**Calculated values of electron affinity and minimum direct gap for single layers**

Using GPAW with HSE06@PBE, the electron affinity and minimum direct gap were calculated for 12 single layers, and the table below presents them side by side. Before these calculations, the crystal structures had been relaxed with a different method, namely PBEsol.

| crystal | electron affinity (eV) | minimum direct gap (eV) |
|---|---|---|
| GeSnSe4 | 5.4 | 0.894 |
| MoS3 | 5.3 | 1.674 |
| ZrSn2Se6 | 5.2 | 1.659 |
| WMoO4 | 4.9 | 2.562 |
| WO2 | 4.5 | 2.700 |
| GaIn2S3 | 3.9 | 2.960 |
| PbI2 | 3.5 | 3.564 |
| AlBAs2 | 3.2 | 2.200 |
| InI | 2.5 | 2.542 |
| AlN | 2.1 | 4.904 |
| Na2SnH6O6 | 1.7 | 5.720 |
| AlBN2 | 1.7 | 4.639 |

- A general trend links the two properties, in that a larger electron affinity usually comes with a smaller minimum direct gap.
- WO2 and AlBAs2 run against this tendency. WO2 has the larger electron affinity (4.5 eV against 3.2 eV), while its minimum direct gap of 2.700 eV is larger than the 2.200 eV of AlBAs2.
- Averaged over the 3 crystals that contain aluminium, the electron affinity comes to 2.3 eV. The remaining crystals give a mean of 4.1 eV.